# Crystals that contain hafnium: density and c-axis lattice thermal conductivity at 300 K

VASP calculations at the r2SCAN+D3(BJ) level gave the density and c-axis lattice thermal conductivity at 300 K of the 6 crystals that contain hafnium listed here.

| crystal | structure | density (g/cm³) | c-axis lattice thermal conductivity at 300 K (W/(m K)) |
|---|---|---|---|
| HfS2 | CdI2 type | 6.05 | 3.00 |
| ZrHf2S6 | P-31m | 5.29 | 2.57 |
| Zr2HfS6 | P-31m | 4.53 | 2.25 |
| HfSe2 | CdI2 type | 7.42 | 2.08 |
| ZrHfS4 | P-3m1 | 4.91 | 1.18 |
| HfSeS | P3m1 | 6.79 | 0.91 |

The highest c-axis lattice thermal conductivity at 300 K belongs to HfS2, the lowest to HfSeS. Across these entries, c-axis lattice thermal conductivity at 300 K and density vary without a clear connection.